Crystals of space group Pmm2: calculated formation energy and maximum atomic spin moment

The table below lists the formation energy and maximum atomic spin moment of 13 crystals of space group Pmm2, calculated with PBEsol in GPAW. Unlike the other columns, the mean atomic mass is obtained from the formula rather than from the calculations.

| crystal | formation energy (eV/atom) | mean atomic mass (u) | max. spin moment of an atom (μB) |
|---|---|---|---|
| Co2AgIr | 0.3654 | 104.49 | 1.836 |
| FeAg3 | 0.2935 | 94.86 | 2.857 |
| Co3CuAg2Sn2 | 0.1825 | 86.69 | 1.190 |
| Fe4Co3Ni | 0.0677 | 57.36 | 2.508 |
| Ni3Ir | 0.0516 | 92.07 | 0.728 |
| Fe5Ni4AgPt2 | −0.0164 | 84.34 | 2.772 |
| CoNi2Cu6Pt3 | −0.0339 | 95.24 | 1.618 |
| Fe3CoNi5Pt3 | −0.1444 | 92.10 | 2.900 |
| Fe2CoNiB4 | −0.4129 | 34.07 | 0.720 |
| CeAuBiSb | −0.6409 | 166.96 | 0.463 |
| NiAg2GeO4 | −0.8348 | 51.38 | 0.520 |
| Zr2HfTiS8 | −1.2474 | 55.44 | 0.185 |
| LaTi2BiO6 | −2.7025 | 53.96 | 0.120 |

Among these crystals, Fe3CoNi5Pt3 has the largest maximum atomic spin moment, at 2.900 μB, and LaTi2BiO6 the smallest, at 0.120 μB. The formation energy and the maximum atomic spin moment tend to rise together: where the formation energy is higher, the maximum atomic spin moment is mostly larger too. The trend does not hold for Co3CuAg2Sn2 and Fe3CoNi5Pt3. Although the formation energy of Co3CuAg2Sn2 is higher, at 0.1825 eV/atom compared with −0.1444 eV/atom, its maximum atomic spin moment is smaller: 1.190 μB against 2.900 μB.